## Calculated outward shift of the neighbours and defect formation energy for a set of silicon vacancies in crystals that contain germanium

The following table reports calculated values of the outward shift of the neighbours and defect formation energy for 17 silicon vacancies in crystals that contain germanium, obtained at the PET-OMat-S level in UPET 0.3.1.

```
crystal,crystal structure,defect,mean outward shift of neighbours (Å),defect formation energy (eV)
Si3GePb3C5,P3m1,"Si vacancy (site 3 of 3), cell of 35 atoms",0.555,0.77
SiGeSnN4,Cm,"Si vacancy (4-fold site), cell of 27 atoms",0.386,5.39
Si8Ge3C5,P-4,"Si vacancy (4-fold site), cell of 31 atoms",0.374,2.16
Si3GeSn2N8,Pm,"Si vacancy (site 2 of 3), cell of 27 atoms",0.267,9.13
Si6GeC5,Cm,"Si vacancy (site 4 of 6), cell of 35 atoms",0.242,4.26
Si3Ge,Cm,"Si vacancy (site 6 of 9), cell of 23 atoms",0.182,2.99
Si2GeC,P6_3mc,"Si vacancy (3-fold site), cell of 31 atoms",0.079,-0.38
SnGeSiC,R3m,"Si vacancy, cell of 27 atoms",0.048,2.40
Si5GeC4,Imm2,"Si vacancy (next to 3 C), cell of 29 atoms",0.041,0.81
WMo3Si4Ge4,P4mm,"Si vacancy (next to 4 Ge, 5 Mo and 1 Si), cell of 23 atoms",-0.007,1.93
Si15Ge,Amm2,"Si vacancy (site 3 of 8), cell of 31 atoms",-0.125,3.28
Si11Ge,Cm,"Si vacancy (site 9 of 11), cell of 35 atoms",-0.191,3.37
Si5Ge,I-4m2,"Si vacancy (site 1 of 3), cell of 29 atoms",-0.236,3.21
Si13Ge,R3m,"Si vacancy (site 10 of 13), cell of 41 atoms",-0.277,3.53
Si14GePb,P-42m,"Si vacancy (site 3 of 5), cell of 31 atoms",-0.314,2.72
Si8Ge7Sn,R3m,"Si vacancy (site 2 of 8), cell of 47 atoms",-0.394,0.57
Si8Ge3Sn,P3m1,"Si vacancy (site 3 of 8), cell of 35 atoms",-0.475,1.28
```

The Si vacancy in Si2GeC has the lowest defect formation energy in the table, −0.38 eV, whereas that of the Si vacancy in Si3GeSn2N8, 9.13 eV, is the highest. Knowing the defect formation energy of a crystal in this set says little about its outward shift of the neighbours, since the two vary without any evident pattern. The defects are neutral, and their energies refer to atoms exchanged with the pure elements.